Each row of the table is one of 19 crystals of space group Fm-3m. The columns give phonon-limited resistivity at 300 K, elastic constant C12, lattice parameter a and minimum optical phonon frequency, calculated with PBEsol and the unnamed program.

| crystal | resistivity from phonons at 300 K (μΩ cm) | C12 (GPa) | a (Å) | min. optical phonon at Γ (cm⁻¹) |
|---|---|---|---|---|
| Nb3W | 9.4 | 163 | 6.4708 | 165.23 |
| NiCu7 | 2.6 | 153 | 7.0949 | 124.44 |
| GaCu7 | 3.6 | 138 | 7.2017 | 109.47 |
| Cu7Pd | 2.4 | 149 | 7.2266 | 106.31 |
| In2Ni6C | 17.9 | 158 | 7.4902 | 93.78 |
| AlIr7 | 8.8 | 250 | 7.6443 | 93.16 |
| TiIr7 | 7.9 | 244 | 7.6614 | 104.10 |
| Rh7Sn | 9.0 | 202 | 7.6777 | 106.07 |
| InPd7 | 13.7 | 169 | 7.8382 | 97.76 |
| K2ZrRuO6 | 12.4 | 69 | 7.9672 | 151.56 |
| Ba2TiTaO6 | 14.0 | 105 | 8.0503 | 122.80 |
| CuAu7 | 3.7 | 162 | 8.0711 | 40.32 |
| AlAg7 | 4.6 | 105 | 8.0779 | 51.09 |
| Ba2HfTaO6 | 15.5 | 93 | 8.2249 | 108.07 |
| Ba2ZrTaO6 | 15.0 | 92 | 8.2506 | 105.36 |
| Sc6Al2O | 45.1 | 59 | 8.7471 | 106.06 |
| Sc6In2O | 48.8 | 60 | 8.8789 | 104.62 |
| Mg2Sc6O | 65.5 | 47 | 9.0035 | 60.63 |
| Y6Al2C | 71.6 | 36 | 9.5904 | 45.84 |

The phonon-limited resistivity at 300 K and the lattice parameter a go roughly hand in hand here. A higher phonon-limited resistivity at 300 K generally comes with a larger lattice parameter a. An example against the trend is In2Ni6C compared with AlAg7. With 17.9 μΩ cm against 4.6 μΩ cm, In2Ni6C has the higher phonon-limited resistivity at 300 K. Its lattice parameter a, however, is smaller: 7.4902 Å against 8.0779 Å.